The values below were calculated, not measured. They cover maximum gap near the Fermi level and distance to the site's neighbours for 19 point defects in crystals that contain carbon and were obtained with PBE in Quantum ESPRESSO 7.5.

| crystal | crystal structure | defect | max. gap near the Fermi level (eV) | mean distance to neighbours (Å) |
|---|---|---|---|---|
| Si2PbC3 | Imm2 | Ga-doped, cell of 30 atoms | 0.71 | 2.0447 |
| Si4SnC5 | P3m1 | 5% B | 1.04 | 1.9731 |
| HfSiC2 | Cm | 10% Sc | 0.78 | 2.1553 |
| C | diamond | N-doped, cell of 54 atoms | 3.16 | 1.6027 |
| GeSiC2 | R3m | In-doped, cell of 28 atoms | 0.32 | 2.2075 |
| TiSi4C5 | R3m | B-doped, cell of 40 atoms | 0.49 | 1.9865 |
| Na2LiC3N3O3 | Cm | P-doped, cell of 36 atoms | 3.71 | 1.6078 |
| Mg2C2S3O3 | C2 | N-doped, cell of 30 atoms | 2.12 | 1.2825 |
| ZnCO3 | R-3c | Na-doped, cell of 40 atoms | 3.80 | 2.3346 |
| Li3LaSeC | P3m1 | P-doped, cell of 24 atoms | 1.49 | 2.5555 |
| TiSiC2 | R3m | Zr-doped, cell of 28 atoms | 1.23 | 2.1479 |
| Si6GeC5 | P31m | Pb-doped, cell of 36 atoms | 1.17 | 2.2801 |
| K2CaC2O6 | R-3m | Sr-doped, cell of 44 atoms | 3.62 | 2.8316 |
| SiC | Imm2 | 25% N, +2.25% biaxial strain in the (110) plane | 1.09 | 1.9359 |
| SiSnC2 | P3m1 | N-doped, cell of 32 atoms | 0.41 | 2.1092 |
| Si4GeC5 | Cm | As-doped, cell of 30 atoms | 1.20 | 2.2531 |
| Y3C2I | P-3m1 | P-doped, cell of 24 atoms | 0.21 | 2.7100 |
| Y2CBrN3 | Cmmm | 16.7% O | 1.73 | 1.2159 |
| Al2CS | R3m | P-doped, −2% biaxial strain in the (0001) plane, cell of 28 atoms | 0.73 | 2.2951 |

In maximum gap near the Fermi level, the table spanned 0.21 eV (P-doped Y3C2I) to 3.80 eV (Na-doped ZnCO3). In this set, distance to the site's neighbours and maximum gap near the Fermi level appeared unrelated.